Crystals that contain germanium: Poisson's ratio and Young's modulus

Here are 11 crystals that contain germanium. The Poisson's ratio and Young's modulus in each row come from PET-OMAD-S calculations run in UPET.

```
crystal,Poisson's ratio,Young's modulus (GPa)
SiGe4Sn3 (P-43m),0.30,64
TiNbSi3Ge (C2),0.20,262
ZrHfTi2Si2Ge2 (Pm),0.25,202
Cu2HgGeTeSeS2 (Cm),0.35,58
SiGe4SnC6 (Cm),0.20,309
NaGe2 (CdI2 type),0.29,40
Si2GeSn (P4/mmm),0.32,84
Mg2Ge (P4/nmm),0.25,75
Ge2Sn (I4_1/amd),0.28,69
ZrHfSiGe (Pm),0.27,183
Si7Ge (R3m),0.26,124
```

Crystals with a higher Poisson's ratio mostly have a lower Young's modulus. Compare ZrHfSiGe and Mg2Ge. The Poisson's ratio of ZrHfSiGe is higher, 0.27 against 0.25, but its Young's modulus is higher: 183 GPa against 75 GPa. The same thing happens with Si2GeSn and NaGe2. The Poisson's ratio of Si2GeSn is higher (0.32 against 0.29), but its Young's modulus, 84 GPa, is higher than that of NaGe2, which is 40 GPa.